Calculated values of the volume per atom and density for 8 crystals of space group P4/nmm are collected in the table. The calculations used optB88-vdW in SIESTA 5.4.2. Unlike the other columns, the mean atomic mass is not calculated but taken from the formula.

| crystal | volume per atom (Å³) | mean atomic mass (u) | density (g/cm³) |
|---|---|---|---|
| SnO | 19.1 | 67.4 | 5.85 |
| CaCdPF | 18.6 | 50.6 | 4.52 |
| CaClF | 17.1 | 31.5 | 3.07 |
| CuCl | 19.2 | 49.5 | 4.28 |
| CaHgBiF | 22.7 | 117.2 | 8.56 |
| NaMgGe | 23.9 | 40.0 | 2.78 |
| NaFeAs | 17.4 | 51.3 | 4.90 |
| CaSiBN | 13.0 | 23.2 | 2.96 |

On the whole, the density is higher where the mean atomic mass is higher. The tendency does not hold for NaMgGe and CaClF: NaMgGe has the higher mean atomic mass, 40.0 u against 31.5 u, but a lower density, 2.78 g/cm³ against 3.07 g/cm³. Density is mean atomic mass over volume per atom. So even though NaMgGe has heavier atoms than CaClF, their larger volume, 23.9 Å³ per atom against 17.1 Å³, makes it the less dense of the two.